We begin with a table of 7 films with (11-20) faces. It shows the minimum direct gap, electron affinity and ionisation energy of each crystal, calculated in VASP 6.6.1 with r2SCAN+rVV10. It should be mentioned that the crystal structures were taken from an earlier relaxation with PBEsol.

```
crystal            crystal structure             film  minimum direct gap (eV)  electron affinity (eV)  ionisation energy (eV)
GaInSb2(11-20)                  P3m1            6.7 Å                      1.1                     4.5                    5.11
Al3Ga2AsP4(11-20)                R3m            3.9 Å                      2.5                     3.7                    6.00
Zn2SeS(11-20)                    R3m            5.8 Å                      2.7                     3.6                    6.07
Ge3Sn(11-20)                     R3m  6.3 Å, H-capped                      1.7                     3.5                    4.77
Al2CO(11-20)                   P-6m2            8.6 Å                      2.9                     2.7                    5.33
GaBiO3(11-20)                    R3c            5.5 Å                      2.9                     2.6                    5.37
AlBN2(11-20)                    P3m1            7.1 Å                      2.9                     2.3                    5.17
```

If we separate the 3 crystals that contain aluminium from the rest, we find an average minimum direct gap of 2.8 eV for this group and 2.1 eV for the remaining crystals. In most cases, a crystal whose minimum direct gap is larger has an electron affinity that is smaller. The trend does not hold for Al3Ga2AsP4(11-20) and Ge3Sn(11-20). Although the minimum direct gap of Al3Ga2AsP4(11-20) is larger (2.5 eV compared with 1.7 eV), its electron affinity of 3.7 eV is larger than the 3.5 eV of Ge3Sn(11-20).